Calculated volume per atom, transverse speed of sound and shear modulus for crystals of space group Pm-3m

The table below lists 14 crystals of space group Pm-3m with their volume per atom, transverse speed of sound and shear modulus, all of them calculated with MACE-MPA-0 in MACE 0.3.16.

| crystal | volume per atom (Å³) | transverse speed of sound (km/s) | shear modulus (GPa) |
|---|---|---|---|
| HfCr3N4 | 9.7 | 3.2 | 86 |
| CaB6 | 10.1 | 4.8 | 57 |
| LiNi3C | 10.6 | 3.3 | 65 |
| Ca3MnO4 | 13.5 | 4.6 | 77 |
| BaCd3O4 | 15.8 | 2.6 | 48 |
| Na4ClF3 | 16.5 | 2.8 | 19 |
| Lu3MgO | 21.5 | 2.1 | 37 |
| Ca3SiO | 21.7 | 4.0 | 40 |
| Ca3ZnO | 22.8 | 3.0 | 27 |
| AlIn3Se4 | 24.8 | 1.8 | 18 |
| Sn4Se3S | 27.1 | 1.9 | 20 |
| ZnPb3Se4 | 27.7 | 1.7 | 22 |
| Cd3PbTe4 | 30.6 | 1.6 | 18 |
| Ba3SnO | 33.2 | 2.1 | 24 |

- Of the crystals here, 3 contain selenium. Their mean shear modulus is 20 GPa, against 45 GPa for the others.
- On the whole, the higher the shear modulus, the smaller the volume per atom, as a rule rather than without fail.
- An exception is Ba3SnO: its shear modulus is higher than that of AlIn3Se4 (24 GPa against 18 GPa), yet its volume per atom is larger (33.2 Å³ against 24.8 Å³).